Calculated gap between filled and empty levels, distance to the site's neighbours and maximum atomic spin moment of arsenic-doped crystals that contain sulfur

For 13 arsenic-doped crystals that contain sulfur, the gap between filled and empty levels, distance to the site's neighbours and maximum atomic spin moment were calculated with PBE in VASP 6.6.1. The values are collected in the following table.

| crystal | crystal structure | defect | gap between filled and empty levels (eV) | mean distance to neighbours (Å) | max. spin moment of an atom (μB) |
|---|---|---|---|---|---|
| Mg2Zn4SeS5 | P3m1 | As-doped, cell of 36 atoms | 0.000 | 2.5381 | 0.30 |
| Sn2SeS3 | R-3m | As-doped, cell of 24 atoms | 0.000 | 2.7450 | 0.23 |
| Cd4SeS3 | Amm2 | As-doped, cell of 32 atoms | 0.000 | 2.6237 | 0.22 |
| MgZn4Se4S | R3m | As-doped, cell of 30 atoms | 0.000 | 2.5214 | 0.26 |
| Mg2SeS | P3m1 | As-doped, cell of 32 atoms | 0.000 | 2.6131 | 0.30 |
| MgCd2S3 | I-4m2 | As-doped, cell of 30 atoms | 0.000 | 2.6286 | 0.23 |
| SiSeS | – | As-doped, sheet, cell of 36 atoms | 0.000 | 2.4640 | 0.11 |
| Bi4Te3S3 | – | As-doped, sheet, cell of 20 atoms | 0.000 | 2.8349 | 0.16 |
| SnSeS | C2 | As-doped, cell of 24 atoms | 0.000 | 2.7220 | 0.23 |
| Ca2CdHgS4 | P3m1 | As-doped, cell of 32 atoms | 0.087 | 2.7561 | 0.34 |
| CaS | R-3m | As-doped, +1.2% biaxial strain in the (111) plane, cell of 32 atoms | 0.107 | 2.9382 | 0.30 |
| MgZnSeS | Pmm2 | As-doped, cell of 32 atoms | 0.410 | 2.5387 | 0.30 |
| Ba2SnS4 | P2_1/c | As-doped, cell of 28 atoms | 0.573 | 2.6086 | 0.32 |

Crystals with a larger maximum atomic spin moment tend to have a larger gap between filled and empty levels as well. One counterexample is As-doped Ca2CdHgS4, whose maximum atomic spin moment of 0.34 μB is larger than that of As-doped MgZnSeS (0.30 μB). Its gap between filled and empty levels of 0.087 eV is nevertheless smaller than the 0.410 eV found for As-doped MgZnSeS.